Films with (11-20) faces that contain nitrogen: density of states near the Fermi level and work function

We take 8 films with (11-20) faces that contain nitrogen and compare their density of states near the Fermi level and work function, calculated with r2SCAN+rVV10 using VASP 6.6.1. We used structures already relaxed with PBE and did not relax them again.

```
crystal          crystal structure                    film  DOS within 0.2 eV of the Fermi level (states/eV per atom)  work function (eV)
Ca2N(11-20)                      –  9 Å, Ca at the surface                                                       0.30                2.38
Ba4Ca6N5(11-20)                  –  9 Å, Ba at the surface                                                       0.33                2.25
MgRuN2(11-20)                  R3m                   6.5 Å                                                       0.41                3.98
Zr2Hf2N3(11-20)                R3m                   8.0 Å                                                       0.46                3.52
ZrNbN2(11-20)                P-6m2                   6.1 Å                                                       0.49                3.93
WN(11-20)                  WC type                   7.2 Å                                                       0.55                4.66
TiMoN2(11-20)                P-6m2                   4.3 Å                                                       0.65                3.93
CrN(11-20)                 WC type                   6.7 Å                                                       0.89                4.64
```

WN(11-20) has the largest work function in the table, 4.66 eV, while Ba4Ca6N5(11-20) has the smallest, 2.25 eV. Sort by work function and the density of states near the Fermi level mostly climbs along, though a few crystals step out of line. Compare MgRuN2(11-20) and ZrNbN2(11-20). The work function of MgRuN2(11-20) is larger (3.98 eV against 3.93 eV), but its density of states near the Fermi level is lower (0.41 states/eV per atom against 0.49 states/eV per atom). Compare WN(11-20) and CrN(11-20): the work function is almost equal (4.66 eV against 4.64 eV), the density of states near the Fermi level is not (0.55 states/eV per atom against 0.89 states/eV per atom).